**Densities of states near the Fermi level in a set of crystals of four elements**

The densities of states near the Fermi level shown for the following 9 crystals of four elements were obtained by calculation, with LDA as the method and GPAW with local orbitals as the code. Before these calculations, all structures were relaxed with rev-vdW-DF2. The mean atomic mass is not a result of the calculations. It follows directly from the formula.

```
crystal,structure,DOS within 0.2 eV of the Fermi level (states/eV per atom),mean atomic mass (u)
HgSnTeSe,R3m,0.41,131.47
HfTaSe2S2,P-6m2,0.55,96.92
SiSnPbC,Pmm2,0.27,91.50
SnPbNF,Pmm2,0.21,89.73
TaMoSe2S2,P-6m2,0.49,83.16
BeHg2SiC2,P-6m2,0.37,77.05
BeAu2SiC2,P-6m2,0.37,75.84
Ti2Ge2SnC,P3m1,0.57,61.95
BeIn2SiC2,P-6m2,0.22,48.46
```

The mean atomic mass does not follow the density of states near the Fermi level in any clear way across this set. Of the crystals listed, 3 contain selenium. Their mean density of states near the Fermi level is 0.48 states/eV per atom, compared with 0.33 states/eV per atom for the others.